**Exercise: mean nearest-neighbour distance, formation energy and density across crystals of space group P3m1**

The table below lists the calculated mean nearest-neighbour distance, formation energy and density of 8 crystals of space group P3m1, obtained with PBE+D3(BJ) in GPAW 26.7.0. Keep in mind that the mean atomic mass follows from the formula alone.

| crystal | mean nearest-neighbour distance (Å) | formation energy (eV/atom) | mean atomic mass (u) | density (g/cm³) |
|---|---|---|---|---|
| W3MoSe5S3 | 2.4707 | −0.726 | 95 | 8.36 |
| Ti2TeS3 | 2.4818 | −1.115 | 53 | 4.44 |
| NbPt3Se4S4 | 2.4943 | −0.241 | 94 | 8.19 |
| NbW3SeS7 | 2.4312 | −0.956 | 79 | 7.30 |
| HgSnSe3 | 2.7281 | −0.188 | 111 | 7.35 |
| WSnSe2S2 | 2.5670 | −0.359 | 87 | 7.01 |
| Pt5Te4Se5S | 2.5792 | −0.366 | 128 | 10.06 |
| Zr4Se5S3 | 2.6443 | −1.313 | 71 | 5.14 |

Next, set formation energy against mean atomic mass. On the whole, the crystals with a higher formation energy are those with a higher mean atomic mass. Against the tendency, NbPt3Se4S4 combines a higher formation energy than Pt5Te4Se5S (−0.241 eV/atom against −0.366 eV/atom) with a mean atomic mass that is lower (94 u against 128 u). Another exception appears with WSnSe2S2 and W3MoSe5S3: WSnSe2S2 has the higher formation energy (−0.359 eV/atom against −0.726 eV/atom), yet its mean atomic mass is lower than that of W3MoSe5S3 (87 u against 95 u). Reading down the column, HgSnSe3 has the highest formation energy, −0.188 eV/atom, and Zr4Se5S3 the lowest, −1.313 eV/atom.